The table below lists the net spin moment per atom, density and formation energy of 12 crystals of space group C2/m, all calculated with PBEsol in VASP.

```
crystal    net moment per atom (μB)  density (g/cm³)  formation energy (eV/atom)
Ta2MnSnO8                     0.417             6.39                      -2.210
FeCo2Pt                       1.637            12.50                       0.093
Mn5Se8                        0.175             6.53                      -0.414
Ni2Pt3Ru                      0.304            16.64                       0.010
Fe9CoPt2                      2.218            10.95                      -0.016
CrPdO2                        0.000             7.32                      -1.423
CaFeBrO2                      0.778             4.16                      -1.916
HfTi2RuO8                     0.167             6.40                      -2.694
HfTi2NbO8                     0.055             6.11                      -3.129
Zr4Cr3N7                      0.507             6.93                      -1.303
CoNiO2                        0.000             7.03                      -0.651
Fe3Ni8Ru                      1.121             9.37                      -0.012
```

Compare the density with the formation energy: where one is higher, the other is usually higher too. The tendency does not hold for CrPdO2 and Mn5Se8. The density of CrPdO2 is higher, 7.32 g/cm³ against 6.53 g/cm³, but its formation energy, -1.423 eV/atom, is lower than that of Mn5Se8, -0.414 eV/atom. HfTi2RuO8 and CaFeBrO2 likewise do not follow the pattern, because HfTi2RuO8 combines the higher density (6.40 g/cm³ versus 4.16 g/cm³) with a formation energy that is lower (-2.694 eV/atom versus -1.916 eV/atom). Of the crystals in the table, Ni2Pt3Ru has the highest density, 16.64 g/cm³, and CaFeBrO2 has the lowest, 4.16 g/cm³.